Calculated densities of states near the Fermi level of crystals of two elements

For 11 crystals of two elements, the densities of states near the Fermi level were calculated with LDA+SOC, using FLEUR, and are collected in the table. The calculations were performed on structures relaxed in advance with PBE. The mean atomic mass is not a calculated result. It follows directly from the chemical formula.

\begin{tabular}{lrrr}
\hline
crystal & structure & mean atomic mass (u) & DOS within 0.2 eV of the Fermi level (states/eV per atom) \\
\hline
TiSi & Cmmm & 37.98 & 0.570 \\
NbB2 & P6/mmm & 38.18 & 0.345 \\
VSi & Cmmm & 39.51 & 0.743 \\
NbN & WC type & 53.46 & 0.120 \\
NbN & NiAs type & 53.46 & 0.209 \\
NbSi & Cmmm & 60.50 & 0.531 \\
TaB2 & P6/mmm & 67.52 & 0.329 \\
WSi2 & I4/mmm & 80.00 & 0.094 \\
PdSe & NiAs type & 92.70 & 0.489 \\
WN & WC type & 98.92 & 0.544 \\
ScPt3 & Cu3Au type & 157.55 & 0.716 \\
\hline
\end{tabular}

At the top of the range in density of states near the Fermi level stands VSi with 0.743 states/eV per atom. At the bottom stands WSi2 with 0.094 states/eV per atom. Within this set, the density of states near the Fermi level and the mean atomic mass vary without a clear connection.